### Data set: surface energy and density of states at the Fermi level of films with (010) faces

For each of 7 films with (010) faces, the file records the surface energy and density of states at the Fermi level as calculated with PBEsol using GPAW.

```
crystal       crystal structure   film  surface energy (J/m²)  DOS at the Fermi level (states/eV per atom)
NbW2Mo2(010)               Fmmm  6.7 Å                    3.3                                        1.048
CoRh(010)                  Amm2  5.5 Å                    2.7                                        1.669
TiSi(010)                  Pnma  9.1 Å                    2.2                                        0.446
NiSi(010)                  Pmmn  8.2 Å                    1.9                                        0.263
HfTiGe2(010)             P2_1/m  7.6 Å                    1.7                                        0.625
Nb2VWO8(010)               Cmm2  3.4 Å                    1.1                                        0.410
AlBP2(010)                   Cm  8.3 Å                    0.8                                        0.361
```

On the whole, surface energy and density of states at the Fermi level rise together: where the surface energy is higher, the density of states at the Fermi level tends to be higher as well. The trend does not hold for NiSi(010) and Nb2VWO8(010). Although NiSi(010) has the higher surface energy of the two (1.9 J/m² versus 1.1 J/m²), its density of states at the Fermi level of 0.263 states/eV per atom is lower than that of Nb2VWO8(010) (0.410 states/eV per atom).